### Band gaps of crystals that contain carbon

This table contains 14 crystals that contain carbon with their band gaps, calculated with G0W0@PBE in VASP. The calculations use structures previously relaxed with PBE. The mean atomic mass listed for each crystal follows directly from its formula.

```
crystal    structure  band gap (eV)  mean atomic mass (u)
CO2           P6_222           9.08                  14.7
SiC3          P6_3mc           2.95                  16.0
MgCN2           R-3m           6.14                  16.1
BPC2          P222_1           1.54                  16.5
MgCO3           R-3c           8.26                  16.9
Si2CO6            C2           8.90                  18.2
TiC2O6          C222           4.90                  18.7
CaCN2           R-3m           5.41                  20.0
Ti2CO6          C222           5.38                  22.6
TiSi2C3        I-4m2           1.33                  23.3
VGaC2         P6_3mc           0.82                  36.2
PbCO3            R3m           4.32                  53.4
VTlC2            R3m           0.66                  69.8
HfC      zinc blende           0.56                  95.3
```

A larger band gap mostly goes with a lower mean atomic mass. Si2CO6 and SiC3 do not follow this tendency. The band gap of Si2CO6 is larger (8.90 eV vs. 2.95 eV), yet its mean atomic mass is higher than that of SiC3 (18.2 u vs. 16.0 u). Crystals that contain oxygen (6 entries) have a mean band gap of 6.81 eV, the others one of 2.43 eV.